### Minimum direct gaps of crystals that contain antimony

For 9 crystals that contain antimony, minimum direct gaps were computed. The method was HSE03, and the program was VASP 6.6.1. The table shows the results. The crystal structures were relaxed beforehand with r2SCAN+D3(BJ), a different method. The mean atomic mass is not a calculated result. It follows from the formula.

```
crystal            mean atomic mass (u)  minimum direct gap (eV)
Bi3SbTe6 (R3m)                    151.4                    0.554
BiSbTe3 (R3m)                     142.7                    0.462
BiSbTe2Se (P2/m)                  133.0                    0.343
BiSb3Te5Se (R3m)                  129.1                    0.321
BiSb3Te3Se3 (R3m)                 119.4                    0.197
InSbTe2Se (R3m)                   114.2                    0.474
ScSbTe2Se (R3m)                   100.2                    1.269
Sb2TeSeS (R3m)                     96.4                    0.910
AlB7Sb8 (Pmm2)                     67.3                    0.393
```

The minimum direct gap is largest for ScSbTe2Se (1.269 eV) and smallest for BiSb3Te3Se3 (0.197 eV). The mean atomic mass varies without clear relation to the minimum direct gap. For the 5 crystals that contain bismuth, the minimum direct gap averages 0.375 eV. For the remaining crystals it averages 0.761 eV.